### Crystals of two elements: calculated minimum direct gaps

The minimum direct gaps of 15 crystals of two elements are tabulated below. I obtained them from calculations with HSE06, carried out in VASP 6.6.1. Structural relaxation was done separately, with r2SCAN, before the calculations reported here. The column with the mean atomic mass comes from the formula alone.

| crystal | mean atomic mass (u) | minimum direct gap (eV) |
|---|---|---|
| BiF3 (Fm-3m) | 66.5 | 5.861 |
| AlN (zinc blende) | 20.5 | 5.563 |
| MgO (wurtzite) | 20.2 | 5.151 |
| KI (rock salt) | 83.0 | 4.969 |
| MgH2 (Pa-3) | 8.8 | 4.339 |
| CaS (rock salt) | 36.1 | 4.338 |
| BSb (zinc blende) | 66.3 | 3.530 |
| SnO2 (fluorite) | 50.2 | 3.089 |
| AlAs (P4_2/mnm) | 51.0 | 2.308 |
| Ga2Se3 (Pnma) | 75.3 | 2.170 |
| YN (P6_3/mmc) | 51.5 | 1.995 |
| CrSi2 (P6_422) | 36.1 | 1.631 |
| Ga2Ru (Fddd) | 80.2 | 1.495 |
| Si5Ge (I-4m2) | 35.5 | 1.204 |
| Si7Sn (P-4m2) | 39.4 | 0.909 |

Within this table, the minimum direct gap does not follow the mean atomic mass in either direction.